## Computed volume per atom, maximum atomic spin moment and band gap on the k-point mesh across crystals that contain manganese

For 12 crystals that contain manganese, the volume per atom, maximum atomic spin moment and band gap on the k-point mesh were calculated in VASP at the PBE+U level and are listed below. A gap below 0.1 eV counts as zero.

```
crystal	volume per atom (Å³)	max. spin moment of an atom (μB)	gap on the k-point mesh (eV)
CsK3Mn2F12 (P-4m2)	17.70	2.97	3.4
KMn2O3 (R-3m)	17.30	4.60	0.2
Eu2Mn5Al12 (R-3m)	16.78	6.70	0.0
Rb3MnFe2F9 (P4/mmm)	15.56	4.68	3.2
Ba3Mn2O6 (R-3c)	15.55	4.55	1.6
K2NaMnF6 (I4/mmm)	15.20	3.81	1.7
SrLaMn3O7 (P2_1)	14.62	3.85	0.9
Mn2CuAs2O8 (P2_1/c)	13.50	4.60	0.8
Li2MnS2O8 (P2_1/c)	12.63	4.66	5.0
Mn2CrGaO5 (P6_3/mmc)	12.29	4.55	0.0
Na3Li3MnO4 (P6_3mc)	11.66	4.47	1.8
TiMn3B2O8 (Pmc2_1)	10.86	4.63	1.3
```

Volume per atom and maximum atomic spin moment do not appear to be related in any clear way here.